Computed mean nearest-neighbour distances for crystals that contain titanium

The table below lists the mean nearest-neighbour distances of 17 crystals that contain titanium, calculated at the LAK level with VASP. The mean atomic mass given in the table follows from the composition alone and does not depend on the calculations.

| crystal | mean atomic mass (u) | mean nearest-neighbour distance (Å) |
|---|---|---|
| TiTa2Co9 (P4/mmm) | 78.35 | 2.5592 |
| HfTiSi2 (Cmmm) | 70.63 | 2.6360 |
| Zr2HfTiSi4 (Pmm2) | 65.14 | 2.6808 |
| ZrTi2Pb3O9 (Pmm2) | 63.50 | 2.0315 |
| ZrTiSiGe (Pmmm) | 59.95 | 2.7300 |
| TiMoSi (half-Heusler) | 57.30 | 2.6131 |
| BaTiS3 (P3m1) | 56.28 | 2.6183 |
| TiTaVN3 (Imm2) | 53.63 | 2.1165 |
| TiAl4Ni15 (P4/mmm) | 51.81 | 2.5214 |
| Ti4AlSnC2 (P-6m2) | 45.15 | 2.3405 |
| HfTi4VN6 (P3m1) | 42.08 | 2.1449 |
| KLaTiNbO6 (F-43m) | 41.48 | 2.1575 |
| Ti4AlGeC2 (P-6m2) | 39.39 | 2.3052 |
| Ti3C2 (R3m) | 33.52 | 2.1100 |
| Mg2TiSnO6 (Pmm2) | 31.12 | 1.9379 |
| TiMnO3 (R-3) | 30.16 | 1.9456 |
| KScTi2O6 (Pmm2) | 27.58 | 1.9699 |

The mean atomic mass and the mean nearest-neighbour distance tend to increase together, so that crystals whose mean atomic mass is higher mostly show a larger mean nearest-neighbour distance. This trend does not hold for every pair, however. Of ZrTi2Pb3O9 and Ti4AlSnC2, ZrTi2Pb3O9 has the higher mean atomic mass (63.50 u against 45.15 u), yet its mean nearest-neighbour distance (2.0315 Å) is smaller than that of Ti4AlSnC2 (2.3405 Å). The mean nearest-neighbour distance is largest for ZrTiSiGe (2.7300 Å) and smallest for Mg2TiSnO6 (1.9379 Å).